### Computed volume per atom, density and minimum direct gap in crystals of three elements

The volume per atom, density and minimum direct gap shown below were computed for 10 crystals of three elements using WC in SIESTA 5.4.2. The mean atomic mass is not a result of the calculations but follows directly from the chemical formula.

| crystal | structure | volume per atom (Å³) | density (g/cm³) | minimum direct gap (eV) | mean atomic mass (u) |
|---|---|---|---|---|---|
| GaCuO2 | P6_3/mmc | 11.1 | 6.19 | 1.563 | 41 |
| Zn5CdO6 | P3m1 | 12.4 | 5.95 | 0.238 | 45 |
| ZnCd5Te6 | P31m | 32.7 | 5.90 | 0.900 | 116 |
| Li2PbO2 | C2/c | 14.6 | 5.75 | 2.414 | 51 |
| Zn3BeO4 | I-42m | 10.3 | 5.41 | 1.732 | 34 |
| Y2AlN3 | C2/m | 12.9 | 5.31 | 0.525 | 41 |
| Cd2SeS | P3m1 | 26.6 | 5.24 | 0.700 | 84 |
| Sr2SO | R-3m | 21.4 | 4.34 | 2.691 | 56 |
| Al3InP4 | Amm2 | 21.9 | 3.02 | 1.383 | 40 |
| Li4HN | I4_1/a | 9.8 | 1.21 | 2.274 | 7 |

At one end of the range stands ZnCd5Te6, with a volume per atom of 32.7 Å³, and at the other Li4HN, with 9.8 Å³. A larger volume per atom generally goes along with a higher mean atomic mass in this set. Not every pair follows this pattern. Although Al3InP4 has a larger volume per atom than Zn5CdO6, 21.9 Å³ versus 12.4 Å³, its mean atomic mass of 40 u is lower than that of Zn5CdO6, which is 45 u. The 3 crystals that contain cadmium have a mean volume per atom of 23.9 Å³, compared with 14.6 Å³ for the rest.